For 12 crystals that contain oxygen we have calculated the minimum direct gaps with r2SCAN, using GPAW 26.7.0, and the results are collected in the following table. All crystal structures were first relaxed with a different method, namely PBE, and then used in these calculations. The mean atomic mass needs no calculation of this kind, since the formula determines it.

| crystal | structure | mean atomic mass (u) | minimum direct gap (eV) |
|---|---|---|---|
| MgSO4 | Cmcm | 20.1 | 6.363 |
| SiO2 | P4_12_12 | 20.0 | 6.191 |
| Al3GaO6 | R3 | 24.7 | 5.370 |
| HfSi3O8 | Immm | 32.6 | 4.248 |
| Ca2ScTaO6 | Pmm2 | 40.2 | 3.519 |
| Sr2HfTiO6 | I4/m | 49.8 | 3.114 |
| GaInO3 | R32 | 46.5 | 2.151 |
| NaLiTa2O4 | P-3m1 | 57.0 | 2.074 |
| Li2TaAsO6 | P4/m | 36.6 | 1.945 |
| Tl6TeO6 | R-3 | 111.5 | 1.880 |
| LiCoO2 | R-3m | 24.5 | 1.866 |
| CsHf2InO6 | P4/mmm | 70.1 | 0.888 |

- Of all the crystals in the table, MgSO4 has the largest minimum direct gap, 6.363 eV, and CsHf2InO6 the smallest, 0.888 eV.
- On the whole, the mean atomic mass is lower where the minimum direct gap is larger. This is a tendency, not a strict law.
- One departure from the rule is found in Sr2HfTiO6, whose minimum direct gap of 3.114 eV is larger than the 1.866 eV of LiCoO2, while its mean atomic mass of 49.8 u is higher than the 24.5 u of LiCoO2.
- For Tl6TeO6 the minimum direct gap is 1.880 eV, for LiCoO2 it is 1.866 eV, hardly different. The mean atomic mass of the two, 111.5 u and 24.5 u, differs clearly.